Below are calculated values of the maximum gap near the Fermi level and maximum atomic spin moment for 6 rhodium-doped crystals that contain oxygen. The method is HSE06, and the program is VASP 6.6.1. The structures used here come from an earlier relaxation with r2SCAN.

| crystal | crystal structure | defect | max. gap near the Fermi level (eV) | max. spin moment of an atom (μB) |
|---|---|---|---|---|
| Si2N2O | Cmc2_1 | Rh-doped, cell of 30 atoms | 2.7 | 0.6 |
| SrTiO3 | I4/mcm | Rh-doped, cell of 40 atoms | 1.4 | 0.7 |
| LiNbO3 | R3c | Rh-doped, cell of 40 atoms | 1.5 | 1.1 |
| LiTaO3 | R3c | Rh-doped, cell of 40 atoms | 1.6 | 1.1 |
| WO3 | P4/nmm | Rh-doped, cell of 32 atoms | 0.9 | 1.2 |
| ZnO | wurtzite | Rh-doped, cell of 36 atoms | 1.8 | 2.3 |

At the top of the range in maximum gap near the Fermi level stands Rh-doped Si2N2O, with 2.7 eV. At the bottom stands Rh-doped WO3, with 0.9 eV. The data give no clear trend between the maximum atomic spin moment and the maximum gap near the Fermi level.